**Crystals of four elements: calculated transverse speed of sound, shear modulus, longitudinal speed of sound and density**

The table gives the transverse speed of sound, shear modulus, longitudinal speed of sound and density of 14 crystals of four elements, all of which I computed at the MACE-MPA-0 level using MACE 0.3.16. The calculations say nothing about whether each of these crystals can be produced, and some have so far only been described on paper.

```
crystal       structure  transverse speed of sound (km/s)  shear modulus (GPa)  longitudinal speed of sound (km/s)  density (g/cm³)
HfWSiC              R3m                             2.284                   62                               4.320           11.894
Ta2Cr2CN3          C2/m                             3.167                  115                               5.515           11.414
Ba2GaOsO6         Fm-3m                             2.849                   64                               5.275            7.834
ScInBi2O6           R-3                             2.609                   51                               4.610            7.481
Al3NiCuRu          Amm2                             3.108                   61                               5.999            6.326
Sr2LaTaAs4         C2/m                             2.362                   34                               4.121            6.177
Al5InWO12            P1                             3.825                   80                               7.293            5.478
ZrSnPb2Se6           Cm                             1.090                    6                               2.072            5.237
ScGa11Ge6O30         P1                             3.328                   57                               6.517            5.164
ScAlSb2O6           R3m                             2.718                   37                               5.320            5.023
NaGa2AgTe4          I-4                             1.382                    9                               2.900            4.827
Rb2Y2S3O             Pm                             2.527                   24                               4.351            3.728
Mg4Si3SnN8         P3m1                             3.633                   47                               7.324            3.578
NaLiAl2S4        C222_1                             2.469                   12                               5.204            1.972
```

Crystals with a higher density tend to have a higher shear modulus as well. Compare ZrSnPb2Se6 and Mg4Si3SnN8. The density of ZrSnPb2Se6 is higher (5.237 g/cm³ against 3.578 g/cm³), but its shear modulus is lower (6 GPa against 47 GPa), contrary to the tendency. I find a similar density for ZrSnPb2Se6 and ScGa11Ge6O30, 5.237 g/cm³ against 5.164 g/cm³, while the shear modulus separates them clearly, 6 GPa against 57 GPa.